## Results for tantalum vacancies: defect formation energy, maximum shift of a host atom and outward shift of the neighbours

We calculate defect formation energy, maximum shift of a host atom and outward shift of the neighbours for 14 tantalum vacancies with PBE, using VASP, and list them below.

```
crystal   crystal structure                                      defect  defect formation energy (eV)  max. shift of a host atom (Å)  mean outward shift of neighbours (Å)
TiTaSi2                Cmmm                Ta vacancy, cell of 31 atoms                           1.6                            0.3                                -0.121
TaNbP2                   Cm  Ta vacancy (site 1 of 2), cell of 23 atoms                           4.5                            0.1                                -0.031
TaAl                 P4/mmm                Ta vacancy, cell of 31 atoms                           1.7                            0.0                                -0.029
TaWSi2C4               P3m1                Ta vacancy, cell of 31 atoms                           3.5                            0.2                                 0.001
Ta3Sb                 Pm-3n                Ta vacancy, cell of 31 atoms                           2.1                            0.1                                 0.002
TaNbN                  P31m                Ta vacancy, cell of 26 atoms                           2.6                            0.1                                 0.038
Ti3TaN4               P-3m1                Ta vacancy, cell of 31 atoms                           2.2                            0.2                                 0.045
Ta3NbC4               P-6m2  Ta vacancy (site 2 of 2), cell of 31 atoms                           4.0                            0.1                                 0.052
TaHgO3     cubic perovskite                Ta vacancy, cell of 39 atoms                           8.3                            0.5                                 0.053
HfTa4C5                Immm  Ta vacancy (site 2 of 2), cell of 29 atoms                           4.7                            0.1                                 0.073
TaMoCN                 P3m1                Ta vacancy, cell of 35 atoms                           4.0                            0.2                                 0.083
ZrTaC2               P4/mmm                Ta vacancy, cell of 31 atoms                           5.6                            0.2                                 0.118
TiTaC2                 Pmm2                Ta vacancy, cell of 31 atoms                           3.8                            0.3                                 0.151
ScTaO4               I4_1md                Ta vacancy, cell of 35 atoms                          17.5                            0.7                                 0.246
```

At the top in defect formation energy stands the Ta vacancy in ScTaO4 with 17.5 eV, at the bottom the Ta vacancy in TiTaSi2 with 1.6 eV. Across the table, defect formation energies and outward shifts of the neighbours mostly rise together. Exceptions exist, among them the Ta vacancy in TaNbP2 and the Ta vacancy in Ti3TaN4. The defect formation energy of the Ta vacancy in TaNbP2 is higher (4.5 eV versus 2.2 eV), while its outward shift of the neighbours is smaller (-0.031 Å versus 0.045 Å). Each defect is neutral. Atoms removed or added are exchanged with the pure elements.